Density, volume per atom and formation energy of crystals of space group F-43m

Below are 13 crystals of space group F-43m with their density, volume per atom and formation energy. The values come from SevenNet-l3i5 calculations run in SevenNet. The mean atomic mass is given for reference. It is derived from the formula, not computed.

```
crystal     density (g/cm³)  mean atomic mass (u)  volume per atom (Å³)  formation energy (eV/atom)
SiPbO4                  3.3                 49.88                  25.1                     -1.5045
Al4CdCuO8               4.8                 29.42                  10.3                     -2.3363
Cu8SeSO2                5.4                 54.28                  16.8                     -0.1244
LiAlNi4Se8              5.5                 64.32                  19.5                     -0.3962
MgZnIn4O8               6.0                 48.35                  13.3                     -1.7022
CaZrSnPbO6              6.5                 55.32                  14.2                     -2.2388
ZnCdRh4O8               7.0                 51.24                  12.2                     -0.8456
FeCoNi2                 8.8                 58.04                  11.0                      0.0245
BaTiGaIr                9.8                111.78                  19.0                      0.1405
AlNiWMo                10.6                 91.37                  14.4                      0.0009
MnCoNiPb               11.0                 94.94                  14.3                      0.1439
Ti2TaW                 11.2                115.13                  17.0                     -0.1116
ZrHfW4                 14.9                167.51                  18.6                     -0.1846
```

As a rule here, the mean atomic mass is higher in crystals whose density is higher. Not every crystal fits. ZnCdRh4O8 has the higher density (7.0 g/cm³, against 5.5 g/cm³ for LiAlNi4Se8) but the lower mean atomic mass (51.24 u, against 64.32 u). Although the atoms of LiAlNi4Se8 are heavier than those of ZnCdRh4O8, LiAlNi4Se8 is less dense. This is because its volume per atom, 19.5 Å³, is larger than that of ZnCdRh4O8, 12.2 Å³. ZrHfW4 has the highest density in the table, 14.9 g/cm³. The lowest density belongs to SiPbO4, at 3.3 g/cm³.